We start from a table of 11 crystals of space group Fd-3m. The columns give the formation energies, which were obtained from LDA calculations run in SIESTA. The mean atomic mass listed here follows from the formula and does not depend on the calculations.

<table>
<tr><th>crystal</th><th>formation energy (eV/atom)</th><th>mean atomic mass (u)</th></tr>
<tr><td>ScAlN2</td><td>−2.14</td><td>25.0</td></tr>
<tr><td>SrCaF4</td><td>−4.38</td><td>33.9</td></tr>
<tr><td>LiZn</td><td>−0.19</td><td>36.2</td></tr>
<tr><td>V2C</td><td>−0.45</td><td>38.0</td></tr>
<tr><td>Ni3S4</td><td>−0.64</td><td>43.5</td></tr>
<tr><td>Co3S4</td><td>−0.76</td><td>43.6</td></tr>
<tr><td>Cu3S4</td><td>−0.16</td><td>45.6</td></tr>
<tr><td>LiCd</td><td>−0.30</td><td>59.7</td></tr>
<tr><td>LiIn</td><td>−0.35</td><td>60.9</td></tr>
<tr><td>WMo</td><td>0.00</td><td>139.9</td></tr>
<tr><td>PdPt</td><td>−0.03</td><td>150.8</td></tr>
</table>

The highest formation energy in the table belongs to WMo (0.00 eV/atom). The lowest belongs to SrCaF4 (−4.38 eV/atom). There is a clear tendency here: where the formation energy is higher, the mean atomic mass is usually higher too. Compare LiZn and Co3S4. LiZn has the higher formation energy, −0.19 eV/atom against −0.76 eV/atom. But its mean atomic mass, 36.2 u, is lower than the 43.6 u of Co3S4.